The following table contains the calculated volume per atom and elastic constant C33 for 14 crystals of three elements. All values were obtained with r2SCAN in the unnamed code.

| crystal | structure | volume per atom (Å³) | C33 (GPa) |
|---|---|---|---|
| TiNb2N3 | P-6m2 | 10.5 | 796.37 |
| Al2CuIr | P4/mmm | 13.2 | 228.98 |
| GaNiCu | P3m1 | 12.2 | 279.56 |
| Al2CdTe4 | P-42m | 32.9 | 45.76 |
| KSnSb | P6_3mc | 36.8 | 33.31 |
| CaCu2S2 | I4/mmm | 16.7 | 153.63 |
| HfTi3C4 | P4/mmm | 10.8 | 527.18 |
| Li2MgBi | P4/mmm | 20.9 | 62.00 |
| Al4Ni3Rh | P4/mmm | 12.2 | 242.31 |
| ThLaAg4 | P6/mmm | 23.7 | 68.92 |
| Zn4TeSe3 | P3m1 | 24.2 | 119.27 |
| Mg3Sn2S2 | R-3m | 22.8 | 85.47 |
| Ti3AlN4 | R-3m | 9.2 | 566.60 |
| AlNiRh | P3m1 | 12.7 | 403.67 |

In most cases, a higher elastic constant C33 was accompanied by a smaller volume per atom. An exception was Zn4TeSe3, whose elastic constant C33 of 119.27 GPa exceeded the 62.00 GPa of Li2MgBi, while its volume per atom of 24.2 Å³ was larger than the 20.9 Å³ of Li2MgBi. Grouping the crystals showed that the 3 that contain titanium had an average elastic constant C33 of 630.05 GPa, while the remaining ones had an average of 156.63 GPa.